We calculate the band gaps of 12 crystals that contain sulfur with GLLB-SC in GPAW, and the table below gives the results. Before these calculations, HSE06 relaxes all crystal structures. We add the mean atomic mass from the formula. It is not a result of the calculations.

| crystal | mean atomic mass (u) | band gap (eV) |
|---|---|---|
| Mg2SeS (P-4m2) | 39.91 | 5.4 |
| Ga2SiS (I-42d) | 49.90 | 2.3 |
| CuCSN (R3m) | 30.41 | 4.1 |
| GeS2 (I-42d) | 45.58 | 4.4 |
| ZnS (wurtzite) | 48.72 | 3.6 |
| AlAgS2 (I-42d) | 49.74 | 3.8 |
| ZnS (P6_3mc) | 48.72 | 3.6 |
| SnS2 (I-42d) | 60.94 | 3.8 |
| In2S3 (R-3c) | 65.16 | 1.6 |
| ZnAg2SnS4 (I-42m) | 66.01 | 1.3 |
| AgGaS2 (P3m1) | 60.43 | 1.8 |
| CdS (wurtzite) | 72.23 | 2.4 |

We see band gap and mean atomic mass move in opposite directions in most rows: a crystal with a larger band gap usually has a lower mean atomic mass. SnS2 and Ga2SiS go against this tendency: SnS2 has the larger band gap (3.8 eV against 2.3 eV), yet its mean atomic mass is higher, 60.94 u against 49.90 u. The band gap ranges from 1.3 eV for ZnAg2SnS4 to 5.4 eV for Mg2SeS. For the remaining crystals the mean band gap is 3.5 eV, while for the 3 that contain silver it is 2.3 eV.